The table lists mean nearest-neighbour distance and surface energy for 10 films with (001) faces. All values were calculated with PBE in Quantum ESPRESSO.

| crystal | crystal structure | film | mean nearest-neighbour distance (Å) | surface energy (J/m²) |
|---|---|---|---|---|
| K2SnTe3(001) | Cmce | 8.8 Å | 3.0229 | 0.15 |
| Sn(001) | I4_1/amd | 4.0 Å | 2.9864 | 0.45 |
| MnS2(001) | Pa-3 | 5.5 Å | 2.2409 | 0.52 |
| ZnWO4(001) | P2/c | 10.0 Å | 1.8375 | 0.76 |
| Ag(001) | fcc | 10.4 Å | 2.9098 | 0.82 |
| ScN(001) | rock salt | 13.5 Å | 2.2111 | 1.19 |
| Y2HfO5(001) | Cmcm | 10.9 Å | 2.0970 | 1.24 |
| Zr3VO8(001) | Immm | 3.4 Å | 1.9726 | 1.45 |
| ZrHfO4(001) | P2_1 | 15.8 Å | 2.0606 | 2.02 |
| Mo2C(001) | Pbcn | 7.8 Å | 2.0709 | 3.20 |

As a tendency, a higher surface energy goes with a smaller mean nearest-neighbour distance. Y2HfO5(001) and ZnWO4(001) go against the tendency. The surface energy is higher for Y2HfO5(001), at 1.24 J/m² against 0.76 J/m². Its mean nearest-neighbour distance is still larger, at 2.0970 Å against 1.8375 Å. K2SnTe3(001) has the largest mean nearest-neighbour distance in the table, at 3.0229 Å. ZnWO4(001) has the smallest, at 1.8375 Å.